Below are effective electron mass, static permittivity, density and lattice parameter a for 12 crystals of space group I-4 that contain sulfur. All numbers come from r2SCAN calculations run in the unnamed plane-wave code.

\begin{tabular}{lrrrr}
\hline
crystal & electron mass (mₑ) & static relative permittivity & density (g/cm³) & a (Å) \\
\hline
InTlTeS4 & 0.4 & 22.7 & 4.987 & 7.44 \\
GaAg2BS4 & 0.2 & 9.4 & 4.693 & 5.61 \\
BeAg2GeS4 & 0.2 & 9.1 & 4.472 & 5.67 \\
AlGaAg2S4 & 0.2 & 8.3 & 4.281 & 5.74 \\
GaAgSnS4 & 0.3 & 9.0 & 4.148 & 5.77 \\
ScAlCuAgS4 & 1.6 & 9.1 & 3.682 & 5.60 \\
GeSnS4 & 0.4 & 8.3 & 3.335 & 5.82 \\
LiGaSnS4 & 0.4 & 7.9 & 3.274 & 5.68 \\
Al4SeC2S & 0.3 & 10.3 & 3.186 & 5.10 \\
NaGaSnS4 & 0.4 & 7.6 & 3.093 & 6.31 \\
Li2BeSnS4 & 0.5 & 7.5 & 2.840 & 5.56 \\
Na2AlGaS4 & 0.3 & 7.6 & 2.487 & 6.31 \\
\hline
\end{tabular}

Sorting by static permittivity puts the crystals roughly, but not strictly, in order of rising density. Al4SeC2S and AlGaAg2S4 go against this: Al4SeC2S has the higher static permittivity (10.3 against 8.3), yet its density is lower, 3.186 g/cm³ against 4.281 g/cm³. At 22.7, the static permittivity of InTlTeS4 is the highest in the set, while Li2BeSnS4 sits at the bottom with 7.5. Whether each crystal can actually be made is not settled by these calculations. Some are only on paper.